Table of mean nearest-neighbour distance, density and lattice parameter b for crystals of space group Pmmm that contain silver

This table covers 11 crystals of space group Pmmm that contain silver. Their mean nearest-neighbour distance, density and lattice parameter b were obtained from calculations with PBEsol in the unnamed plane-wave code. Mean atomic masses in the table follow from the formulas and are not outputs of the calculations.

```
crystal        mean atomic mass (u)  mean nearest-neighbour distance (Å)  density (g/cm³)  b (Å)
Al5Ag                            40                               2.8344            4.129  3.995
Al3Ag                            47                               2.8116            4.800  4.026
NaAgCl2                          50                               2.7355            3.985  5.524
CoCuAgSn                         87                               2.6344           10.003  3.934
CuAgRu2                          93                               2.4597           11.190  4.113
Co2Cu2AgAuSn2                    98                               2.6405           11.250  4.179
Ag3AuPd3Sb                      120                               2.7871           12.236  4.133
Ag3Pt                           130                               2.8039           13.366  4.040
NiAgW2                          134                               2.5771           15.325  4.077
Nb3AgPtW3                       142                               2.7600           14.395  4.380
AgPtW3Mo3                       143                               2.7792           15.427  3.962
```

The lattice parameter b is largest for NaAgCl2, with 5.524 Å, and smallest for CoCuAgSn, with 3.934 Å. Across the table, the mean nearest-neighbour distance and the lattice parameter b vary without a recognizable connection. The results say nothing about whether all of these crystals can be produced, and some are purely hypothetical.